Calculated minimum direct gap and electron affinity for films with (100) faces

Let's start with the table. It has 9 films with (100) faces, and the minimum direct gap and electron affinity for each come from calculations with LDA in SIESTA 5.4.2. Before these calculations, the crystal structures had already been relaxed with PBE.

```
crystal          crystal structure    film  minimum direct gap (eV)  electron affinity (eV)
HfO2(100)                 P4_2/nmc  10.8 Å                    3.780                     2.5
ZrO2(100)                   Pca2_1   5.3 Å                    3.588                     3.9
Mg3ZnO4(100)                I4/mmm   4.3 Å                    2.877                     2.7
Li3PSe2S2(100)             P-42_1m   9.2 Å                    2.051                     3.9
GaAlAs2(100)                Pmn2_1   4.1 Å                    1.967                     3.8
Al2GaAs3(100)                 Imm2   4.1 Å                    1.931                     3.7
ZnHg2Te2Se(100)              I-4m2   4.5 Å                    1.436                     4.0
AlGa2Sb3(100)                 Imm2   4.4 Å                    1.351                     3.9
NaAg4Br5(100)                 C2/m   6.0 Å                    1.213                     4.8
```

The electron affinity spans from 2.5 eV for HfO2(100) up to 4.8 eV for NaAg4Br5(100). If you sort by minimum direct gap, the electron affinity mostly goes down, so a larger minimum direct gap tends to come with a smaller electron affinity. If you compare ZrO2(100) with Al2GaAs3(100), it goes against the trend. ZrO2(100) has the larger minimum direct gap (3.588 eV against 1.931 eV), and still its electron affinity (3.9 eV) is larger than that of Al2GaAs3(100) (3.7 eV). Take the 3 crystals that contain oxygen. Their mean electron affinity is 3.0 eV. For the remaining crystals it's 4.0 eV.